### Work function and density of states near the Fermi level of films that contain aluminium

This table covers 17 films that contain aluminium and gives work function and density of states near the Fermi level for each. The values come from LDA calculations run in SIESTA 5.4.2. PBEsol was used for the relaxation that preceded these calculations.

| crystal | crystal structure | film | work function (eV) | DOS within 0.2 eV of the Fermi level (states/eV per atom) |
|---|---|---|---|---|
| BaSrAlGa3(11-20) | P3m1 | 6.6 Å | 2.98 | 0.688 |
| Zr3Al(111) | Cu3Au type | 7.5 Å | 3.83 | 1.744 |
| Al5Ni2(110) | C2/m | 10.6 Å | 4.01 | 0.445 |
| MgAl4(010) | P-1 | 4.7 Å | 4.13 | 0.425 |
| MgAl2Cu(001) | Cmcm | 10.7 Å | 4.17 | 0.422 |
| Al2SbAs(010) | Cm | 5.3 Å | 4.18 | 0.259 |
| TiAl3(100) | I4/mmm | 9.5 Å | 4.22 | 0.713 |
| Al4Ag(100) | C2/m | 12.3 Å | 4.28 | 0.427 |
| Al3Ir(010) | C2/m | 8.7 Å | 4.30 | 0.450 |
| AlIn3Pt2(010) | Cmmm | 6.3 Å | 4.51 | 0.470 |
| AlCu(110) | P4/mmm | 6.0 Å | 4.54 | 0.355 |
| Al3Pt2(10-10) | P-3m1 | 3.6 Å | 4.55 | 0.605 |
| Al2CoCu(100) | Pmn2_1 | 4.1 Å | 4.60 | 0.603 |
| Al2CoAg(110) | P4/mmm | 6.1 Å | 4.78 | 0.770 |
| Al4Ni3Pt(110) | P4/mmm | 10.2 Å | 4.81 | 0.421 |
| Al2CoRu(110) | P4/mmm | 6.2 Å | 4.88 | 1.056 |
| AlPt(110) | P4/mmm | 4.5 Å | 5.17 | 0.390 |

Here the density of states near the Fermi level of a crystal does not help to predict its work function. No crystal in the table exceeds Zr3Al(111) in density of states near the Fermi level, at 1.744 states/eV per atom. None falls below Al2SbAs(010), at 0.259 states/eV per atom.